## Volumes per atom of crystals of two elements

Below are calculated volumes per atom for 7 crystals of two elements. Method: PBE, program: VASP. Mean atomic mass is listed for reference. It follows from the formula.

```
crystal  structure  volume per atom (Å³)  mean atomic mass (u)
NaLi5       P6/mmm                  21.2                  9.62
GaAs3    ReO3 type                  30.9                 73.62
Zn6Bi        Pm-3m                  30.4                 85.89
BiN           Amm2                  17.2                111.49
TaBr2       P6/mmm                  22.1                113.59
SnTe5       P4/mmm                  28.8                126.12
AlTl3     P6_3/mmc                  28.5                160.03
```

Volume per atom and mean atomic mass don't follow each other in any obvious way here. The volume per atom runs from 17.2 Å³ for BiN up to 30.9 Å³ for GaAs3.